**Crystals of three elements: Fermi velocity and density of states near the Fermi level**

The Fermi velocity and density of states near the Fermi level given here for 10 crystals of three elements are computed values. They come from r2SCAN calculations carried out with VASP 6.6.1. The atomic positions and cell shapes were taken from a prior PBEsol relaxation. The mean atomic mass is derived from the formula of each crystal. It is not an output of the calculations.

```
crystal  structure  mean atomic mass (u)  mean Fermi velocity (×10⁵ m/s)  DOS within 0.2 eV of the Fermi level (states/eV per atom)
Rh2IrSn     I4/mmm                129.19                             2.3                                                       1.11
Co2NiIr     P4/mmm                 92.19                             3.3                                                       0.98
Co2NiPd     P4/mmm                 70.74                             3.8                                                       0.81
NbRuN         P3m1                 69.33                             4.5                                                       0.65
TaCrN2        R-3m                 65.24                             4.9                                                       0.49
PtSnO2        R-3m                 86.45                             5.3                                                       0.36
BaGaAg2       R-3m                105.70                             6.0                                                       0.51
SrGaCu2       R-3m                 71.11                             6.5                                                       0.45
Al2PN         R-3m                 24.74                             8.4                                                       0.18
LiCu2Ge    Heusler                 51.67                            11.1                                                       0.22
```

In this table, the Fermi velocity mostly falls as the density of states near the Fermi level rises. A few crystals may depart from this. An example against the trend is BaGaAg2. Its density of states near the Fermi level of 0.51 states/eV per atom exceeds the 0.49 states/eV per atom of TaCrN2. Its Fermi velocity of 6.0 ×10⁵ m/s is nonetheless higher than that of TaCrN2, which is 4.9 ×10⁵ m/s. Of all crystals listed, LiCu2Ge has the highest Fermi velocity (11.1 ×10⁵ m/s). Rh2IrSn has the lowest Fermi velocity (2.3 ×10⁵ m/s).